### Computed band gaps for a set of crystals that contain oxygen

This section turns to 6 crystals that contain oxygen, whose band gaps were computed with LDA as implemented in SIESTA 5.4.2 and are listed in the table that follows. The crystal structures used in these calculations had previously been relaxed with PBEsol. Whereas the other quantities were calculated, the mean atomic mass is obtained directly from the formula of each crystal.

| crystal | structure | mean atomic mass (u) | band gap (eV) |
|---|---|---|---|
| ZrHfSiO6 | P2 | 43.75 | 4.604 |
| AlGaO3 | R-3c | 28.94 | 3.021 |
| WO2 | rutile | 71.95 | 0.000 |
| SnO2 | P4_2/mnm | 50.24 | 0.689 |
| Ba2HfPbO6 | P4/mmm | 75.63 | 0.242 |
| ZrSnPb2O6 | P4/mmm | 72.03 | 2.247 |

The largest band gap in the table is found for ZrHfSiO6, namely 4.604 eV, and the smallest for WO2, namely 0.000 eV. Broadly speaking, the mean atomic mass falls as the band gap rises in this set, so that crystals with a larger band gap mostly show a lower mean atomic mass. An exception can be seen in ZrHfSiO6 compared with AlGaO3, since ZrHfSiO6 has a larger band gap (4.604 eV as opposed to 3.021 eV) but a higher mean atomic mass (43.75 u as opposed to 28.94 u).